Results for films with (10-10) faces that contain nitrogen: band gap, electron affinity and ionisation energy

Listed below are the calculated band gap, electron affinity and ionisation energy of 11 films with (10-10) faces that contain nitrogen. All values come from PBE calculations carried out in GPAW. Before these calculations, the structures were relaxed with PBEsol.

<table>
<tr><th>crystal</th><th>crystal structure</th><th>film</th><th>band gap (eV)</th><th>electron affinity (eV)</th><th>ionisation energy (eV)</th></tr>
<tr><td>InN(10-10)</td><td>wurtzite</td><td>6.1 Å</td><td>0.614</td><td>4.514</td><td>5.1</td></tr>
<tr><td>BN(10-10)</td><td>wurtzite</td><td>8.8 Å</td><td>3.761</td><td>2.584</td><td>6.3</td></tr>
<tr><td>AlN(10-10)</td><td>wurtzite</td><td>5.4 Å</td><td>2.597</td><td>3.089</td><td>5.7</td></tr>
<tr><td>Ga3As2N(10-10)</td><td>–</td><td>10 Å, N at the surface</td><td>0.186</td><td>4.686</td><td>4.9</td></tr>
<tr><td>GaN(10-10)</td><td>wurtzite</td><td>13.8 Å</td><td>1.755</td><td>3.965</td><td>5.7</td></tr>
<tr><td>Sc2GaN3(10-10)</td><td>P-3m1</td><td>10.8 Å</td><td>1.091</td><td>3.211</td><td>4.3</td></tr>
<tr><td>AlGa2N3(10-10)</td><td>–</td><td>8 Å, Al at the surface</td><td>1.873</td><td>3.571</td><td>5.4</td></tr>
<tr><td>ScInN2(10-10)</td><td>R-3m</td><td>3.8 Å</td><td>0.445</td><td>3.933</td><td>4.4</td></tr>
<tr><td>Ga2InN3(10-10)</td><td>–</td><td>8 Å, In at the surface</td><td>0.348</td><td>4.417</td><td>4.8</td></tr>
<tr><td>Li3N(10-10)</td><td>P6/mmm</td><td>15.6 Å</td><td>0.905</td><td>1.826</td><td>2.7</td></tr>
<tr><td>Ga4InN5(10-10)</td><td>–</td><td>14 Å, In at the surface</td><td>0.600</td><td>4.162</td><td>4.8</td></tr>
</table>

Among these crystals, the band gap of BN(10-10) is the largest, at 3.761 eV. That of Ga3As2N(10-10) is the smallest, at 0.186 eV. Crystals with a larger electron affinity tend to have a smaller band gap. One exception concerns AlGa2N3(10-10) and Li3N(10-10). The electron affinity is larger for AlGa2N3(10-10) (3.571 eV) than for Li3N(10-10) (1.826 eV), while the band gap of AlGa2N3(10-10), at 1.873 eV, is larger than that of Li3N(10-10), at 0.905 eV. The 4 crystals that contain indium have a mean band gap of 0.502 eV, while the others have a mean of 1.738 eV.